For 11 crystals of space group Immm that contain sulfur, the lattice parameter a, lattice parameter b and minimum optical phonon frequency were computed at the PET-OMat-S level in UPET and are listed here.

```
crystal,a (Å),b (Å),min. optical phonon at Γ (cm⁻¹)
SnPb2TeS2,4.33,6.168,-59.07
SnPb2Se2S,4.30,6.116,-99.47
Pb5SeS4,4.27,6.053,12.24
Sn3Se2S,4.23,5.995,-74.21
HgPb2S3,4.12,5.984,-49.01
CdPb2S3,4.08,5.933,-50.89
Sn3SeS2,4.18,5.923,-64.78
ZnPb2S3,3.90,5.890,-126.21
Ge3Se2S,3.95,5.603,-126.40
Ge2SnS3,3.93,5.588,-127.32
Ge3SeS2,3.90,5.527,-126.14
```

On the whole, the minimum optical phonon frequency tended to be higher where the lattice parameter b was larger. SnPb2Se2S and CdPb2S3 went against the tendency. The lattice parameter b was larger for SnPb2Se2S (6.116 Å) than for CdPb2S3 (5.933 Å), while the minimum optical phonon frequency of SnPb2Se2S (−99.47 cm⁻¹) was lower than that of CdPb2S3 (−50.89 cm⁻¹). Likewise, SnPb2TeS2 had a larger lattice parameter b than Pb5SeS4, 6.168 Å as opposed to 6.053 Å, while the minimum optical phonon frequency of SnPb2TeS2 was lower than that of Pb5SeS4, −59.07 cm⁻¹ as opposed to 12.24 cm⁻¹.

Frequencies listed as negative in the table were imaginary frequencies. Wherever one appeared, the structure was not stable in the form that was calculated.